## Crystals that contain sulfur: density of states near the Fermi level and mean nearest-neighbour distance

Using VASP at the rev-vdW-DF2 level, we calculated the density of states near the Fermi level and mean nearest-neighbour distance of 12 crystals that contain sulfur. The values are listed below. Note the mean atomic mass column: it comes straight from the formula rather than from the calculations.

| crystal | mean atomic mass (u) | DOS within 0.2 eV of the Fermi level (states/eV per atom) | mean nearest-neighbour distance (Å) |
|---|---|---|---|
| HgSnTeS (Pmn2_1) | 119.7 | 0.1 | 2.74 |
| Zr2Te2SeS (P3m1) | 91.4 | 0.2 | 2.72 |
| HfWTe3S (P3m1) | 129.5 | 0.4 | 2.70 |
| HgSnS2 (P4mm) | 95.9 | 0.2 | 2.64 |
| Zr2SeS3 (P3m1) | 59.6 | 0.3 | 2.59 |
| HfWSe3S (P3m1) | 105.2 | 0.2 | 2.57 |
| NbReSe2S2 (P-6m2) | 83.5 | 0.7 | 2.50 |
| ReMoSe3S (P3m1) | 91.9 | 0.5 | 2.50 |
| VPtSe3S (P3m1) | 85.8 | 0.5 | 2.48 |
| PdPtTeS (R3m) | 115.3 | 0.6 | 2.48 |
| CuS (rock salt) | 47.8 | 0.5 | 2.43 |
| IrSO (P3m1) | 80.1 | 1.0 | 2.20 |

On the whole, the density of states near the Fermi level is lower where the mean nearest-neighbour distance is larger. Compare HfWTe3S with HfWSe3S: HfWTe3S has the larger mean nearest-neighbour distance (2.70 Å against 2.57 Å) but the higher density of states near the Fermi level (0.4 states/eV per atom against 0.2 states/eV per atom). Of the crystals in the table, IrSO has the highest density of states near the Fermi level (1.0 states/eV per atom) and HgSnTeS the lowest density of states near the Fermi level (0.1 states/eV per atom).